## Table of crystals of three elements with formation energy and density

The table lists formation energy and density for 7 crystals of three elements. We compute all values with PBE in VASP. Calculated with PBE, volumes are usually slightly too large and densities slightly too low.

```
crystal           formation energy (eV/atom)  density (g/cm³)
Ta3NbO10 (Pmm2)                      −2.7749              7.4
Zr4HfSe10 (R-3m)                     −1.0096              6.2
Ga7AsN6 (R3m)                        −0.2834              5.8
ZnBe4Pd (F-43m)                      −0.3015              5.8
MgIn2O4 (spinel)                     −1.8858              5.7
In4AsP3 (Amm2)                       −0.2244              4.8
SnPSe3 (P2_1/c)                      −0.2520              4.7
```

The density is highest for Ta3NbO10 (7.4 g/cm³) and lowest for SnPSe3 (4.7 g/cm³). We see a general tendency for a higher formation energy to go with a lower density. Compare Ga7AsN6 with MgIn2O4: the formation energy of Ga7AsN6 is higher (−0.2834 eV/atom against −1.8858 eV/atom), and still its density is higher, at 5.8 g/cm³ against 5.7 g/cm³.